Mean nearest-neighbour distance and ionisation energy of films with (100) faces that contain sulfur

Listed are 17 films with (100) faces that contain sulfur together with their mean nearest-neighbour distance and ionisation energy. The values were calculated in Quantum ESPRESSO with PBE.

\begin{tabular}{lrrrr}
\hline
crystal & crystal structure & film & mean nearest-neighbour distance (Å) & ionisation energy (eV) \\
\hline
LaCuSO(100) & P4/nmm & 6.0 Å & 2.271 & 3.6 \\
Si3SO5(100) & – & 13 Å, S at the surface & 1.810 & 4.4 \\
Si2SO3(100) & – & 8 Å, S at the surface & 1.830 & 4.4 \\
Rb2S3(100) & Cmc2\_1 & 11.3 Å & 2.575 & 4.4 \\
SnPb4SeS4(100) & I4mm & 8.5 Å & 2.755 & 4.6 \\
Pb5SeS4(100) & C2/m & 6.2 Å & 2.744 & 4.7 \\
MnCdS2(100) & Pmn2\_1 & 8.2 Å & 2.400 & 5.0 \\
Zn5TeS4(100) & I-4m2 & 6.0 Å & 2.343 & 5.1 \\
Cd3Te2S(100) & I-4m2 & 6.8 Å & 2.684 & 5.3 \\
Pb4TeS3(100) & C2/m & 14.2 Å & 2.804 & 5.4 \\
PdPtS2(100) & P2/m & 15.3 Å & 2.312 & 5.4 \\
In2SeS(100) & Pmn2\_1 & 4.1 Å & 2.556 & 5.6 \\
Zn2CdS3(100) & I-4m2 & 5.9 Å & 2.354 & 5.9 \\
CdHgS2(100) & Pmn2\_1 & 8.5 Å & 2.511 & 5.9 \\
Zn4CdS5(100) & I-4m2 & 3.9 Å & 2.289 & 5.9 \\
Ti3SO5(100) & – & 14 Å, S at the surface & 1.958 & 6.3 \\
Zr3S2O4(100) & – & 7 Å, S at the surface & 2.144 & 6.6 \\
\hline
\end{tabular}

The highest ionisation energy in the table belongs to Zr3S2O4(100) (6.6 eV), the lowest to LaCuSO(100) (3.6 eV). Comparing the mean nearest-neighbour distance with the ionisation energy across the table reveals no evident trend. The mean nearest-neighbour distance hardly distinguishes LaCuSO(100) (2.271 Å) from Zn4CdS5(100) (2.289 Å), whereas the ionisation energy does, being 3.6 eV for the former and 5.9 eV for the latter.